### Table of density and maximum zone-centre phonon frequency without LO shift for crystals of three elements

The table lists density and maximum zone-centre phonon frequency without LO shift for 14 crystals of three elements, calculated at the MACE-MPA-0 level with MACE. The mean atomic mass needs no calculation of the crystal and is derived from the formula alone.

```
crystal            mean atomic mass (u)  density (g/cm³)  max. phonon at Γ, no LO shift (cm⁻¹)
LuTiSi (P4/nmm)                      84              7.2                                   296
HfGeO4 (P321)                        53              3.9                                   912
WSO6 (Cmmm)                          39              5.2                                   945
Al2Ga3Fe5 (C2/m)                     54              7.1                                   296
Ru2GeO (P-6m2)                       73              9.4                                   378
InAu2Sb (P2_1/m)                    158             11.4                                   132
TiPdSi2 (Pmc2_1)                     53              6.0                                   344
TaMnFe4 (P-6m2)                      77             10.1                                   294
NaCeO2 (I4_1/amd)                    49              5.2                                   296
Si5Ge2C3 (R3m)                       32              3.6                                   737
SiGeSn2 (P2_1/m)                     85              5.0                                   315
HoOs2Sn2 (I4/mmm)                   157             12.0                                   227
GaFe2P (P2_1)                        53              7.6                                   328
CuRhO2 (R-3m)                        50              6.7                                   567
```

Crystals with a higher mean atomic mass mostly have a lower maximum zone-centre phonon frequency without LO shift, though not without exception. Ru2GeO and NaCeO2 go against this tendency: Ru2GeO has the higher mean atomic mass (73 u against 49 u), yet its maximum zone-centre phonon frequency without LO shift is higher (378 cm⁻¹ against 296 cm⁻¹).